Here we summarize MACE-MPA-0 calculations in MACE of the mean nearest-neighbour distance and density for 9 crystals of space group C2/m.

| crystal | mean nearest-neighbour distance (Å) | density (g/cm³) |
|---|---|---|
| VP2 | 2.37 | 4.612 |
| Ti6C5 | 2.07 | 4.698 |
| ZrWSn2Se4S4 | 2.55 | 5.252 |
| LaSc4InN6 | 2.22 | 5.549 |
| ZrGe3O8 | 1.93 | 5.719 |
| NbAl6W | 2.63 | 6.138 |
| MnZnTe2 | 2.88 | 6.433 |
| BiSbTe3 | 2.95 | 6.632 |
| Co2NiPdPt2 | 2.64 | 13.858 |

In this table, BiSbTe3 has the largest mean nearest-neighbour distance, at 2.95 Å, and ZrGe3O8 the smallest, at 1.93 Å. If you sort the crystals by mean nearest-neighbour distance, the density mostly increases along with it, though a few crystals break the pattern. One exception is VP2, with a mean nearest-neighbour distance of 2.37 Å and a density of 4.612 g/cm³, compared with ZrGe3O8, with a mean nearest-neighbour distance of 1.93 Å and a density of 5.719 g/cm³. Its mean nearest-neighbour distance is larger, but its density is lower. For NbAl6W and Co2NiPdPt2, the mean nearest-neighbour distance hardly differs (2.63 Å against 2.64 Å), whereas the density does (6.138 g/cm³ against 13.858 g/cm³).